For 9 point defects in crystals that contain nitrogen, the maximum atomic spin moment and maximum gap near the Fermi level were calculated with HSE06, using VASP, and the results are collected in the table.

| crystal | crystal structure | defect | max. spin moment of an atom (μB) | max. gap near the Fermi level (eV) |
|---|---|---|---|---|
| BN | wurtzite | Ni-doped, cell of 72 atoms | 1.82 | 3.2 |
| SiN2 | Pa-3 | Rh-doped, cell of 48 atoms | 0.58 | 3.9 |
| Si5GeN8 | I-4 | N vacancy (next to 3 Si), cell of 27 atoms | 0.22 | 1.5 |
| Si3N4 | P6_3/m | Ir-doped, cell of 42 atoms | 0.58 | 1.8 |
| Y2CN2O2 | P6_3/mmc | C vacancy, cell of 41 atoms | 0.53 | 2.8 |
| Si3Sn3N8 | C2 | Sn vacancy (site 2 of 2), cell of 27 atoms | 0.59 | 1.5 |
| LiH3C3N3ClO3 | R3m | H vacancy, cell of 27 atoms | 0.42 | 2.9 |
| Ga2B3N5 | Cm | Ga vacancy (site 2 of 2), cell of 29 atoms | 0.55 | 2.1 |
| MgSiN2 | Pna2_1 | 12.5% Se | 0.12 | 2.1 |

Sorting by maximum atomic spin moment does not put the maximum gap near the Fermi level values into any recognisable order. Of all crystals in the table, Ni-doped BN has the largest maximum atomic spin moment, at 1.82 μB, and MgSiN2 with 12.5% Se the smallest, at 0.12 μB.